## Crystals of space group C2/m that contain chlorine, calculated formation energy and mean nearest-neighbour distance

Each row gives formation energy and mean nearest-neighbour distance for one of 10 crystals of space group C2/m that contain chlorine. The values come from PET-MAD-S 1.6 calculations in UPET 0.3.1.

| crystal | formation energy (eV/atom) | mean nearest-neighbour distance (Å) |
|---|---|---|
| K5Br2Cl3 | −2.19 | 3.17 |
| Y2Cl3 | −2.18 | 2.74 |
| Ba4P2ClF | −2.12 | 3.17 |
| Rb12IBr10Cl | −2.06 | 3.54 |
| Na5Br2Cl3 | −2.02 | 2.81 |
| Na3Li3Br2Cl4 | −2.00 | 2.63 |
| Zn3Bi2S2Cl8 | −1.07 | 2.54 |
| Zn3Sb2S2Cl8 | −0.98 | 2.46 |
| Zn3As2S2Cl8 | −0.84 | 2.34 |
| Ta2Cl | −0.22 | 2.62 |

A larger mean nearest-neighbour distance tends to go with a lower formation energy. This is a tendency, not a strict rule. An exception: Rb12IBr10Cl has a larger mean nearest-neighbour distance than Y2Cl3 (3.54 Å against 2.74 Å), yet its formation energy of −2.06 eV/atom is higher than the −2.18 eV/atom of Y2Cl3. Consider Zn3As2S2Cl8 2.34 Å, Zn3Sb2S2Cl8 2.46 Å, Zn3Bi2S2Cl8 2.54 Å. Only one element differs, moving down a group, and the mean nearest-neighbour distance rises throughout.